Using SIESTA, the density of states near the Fermi level, maximum atomic spin moment and work function of 10 films that contain nickel were calculated with PBE. The results are tabulated below. The geometries used here were obtained from an earlier relaxation with PBEsol.

| crystal | crystal structure | film | DOS within 0.2 eV of the Fermi level (states/eV per atom) | max. spin moment of an atom (μB) | work function (eV) |
|---|---|---|---|---|---|
| Fe3Ni(111) | Cu3Au type | 6.0 Å | 1.08 | 2.729 | 4.7 |
| Ni2Pt(10-11) | P-3m1 | 8.5 Å | 1.55 | 0.847 | 4.7 |
| Fe2NiSi(110) | F-43m | 7.9 Å | 0.72 | 2.962 | 4.6 |
| CoNiCu(010) | Imm2 | 8.8 Å | 1.16 | 1.833 | 4.4 |
| Mn2NiPd(110) | – | 8 Å, Mn at the surface | 0.54 | 3.959 | 4.3 |
| Co2Ni2Pt(11-20) | R3m | 6.4 Å | 1.37 | 1.961 | 4.2 |
| Fe3Ni2(110) | C2/m | 3.7 Å | 1.03 | 2.911 | 4.2 |
| Ni2Cu(100) | I4/mmm | 4.9 Å | 1.57 | 0.665 | 4.0 |
| FeNi(11-20) | R-3m | 8.7 Å | 0.99 | 3.089 | 3.8 |
| ScMnNi2P2(010) | Pmc2_1 | 6.9 Å | 0.63 | 2.879 | 2.7 |

The maximum atomic spin moment ranges from 0.665 μB for Ni2Cu(100) to 3.959 μB for Mn2NiPd(110). Where the density of states near the Fermi level is higher, the maximum atomic spin moment is usually smaller. One exception is given by FeNi(11-20) and ScMnNi2P2(010), with values of density of states near the Fermi level of 0.99 states/eV per atom and 0.63 states/eV per atom and values of maximum atomic spin moment of 3.089 μB and 2.879 μB. Here the crystal with the higher density of states near the Fermi level, FeNi(11-20), has the larger maximum atomic spin moment.